Surface energy and minimum direct gap calculated for films that contain chlorine

Calculated values of the surface energy and minimum direct gap for 7 films that contain chlorine are summarized below. The calculations used LDA as implemented in GPAW.

```
crystal         crystal structure    film  surface energy (J/m²)  minimum direct gap (eV)
Cs2GeCl6(111)               Fm-3m  22.8 Å                   0.13                    1.937
CsICl2(11-20)                R-3m   9.0 Å                   0.15                    2.099
Cs2SnCl6(111)               Fm-3m  11.5 Å                   0.12                    2.587
K2ICl(11-20)                 R-3m   6.8 Å                   0.28                    3.505
Na2BrCl(11-20)               R-3m  15.9 Å                   0.39                    3.910
YClO(101)                  P4/nmm   6.6 Å                   1.24                    4.311
LiCl(110)               rock salt  12.6 Å                   0.47                    5.016
```

The surface energy and the minimum direct gap broadly rise together: a higher surface energy usually goes with a larger minimum direct gap. Compared with Cs2SnCl6(111), Cs2GeCl6(111) has a higher surface energy (0.13 J/m² versus 0.12 J/m²) but a minimum direct gap that is smaller (1.937 eV versus 2.587 eV), contrary to the general tendency. Averaged over the 3 crystals that contain caesium, the minimum direct gap is 2.208 eV. For the remaining crystals, the average is 4.186 eV. Among these crystals, LiCl(110) has the largest minimum direct gap, 5.016 eV, and Cs2GeCl6(111) the smallest, 1.937 eV.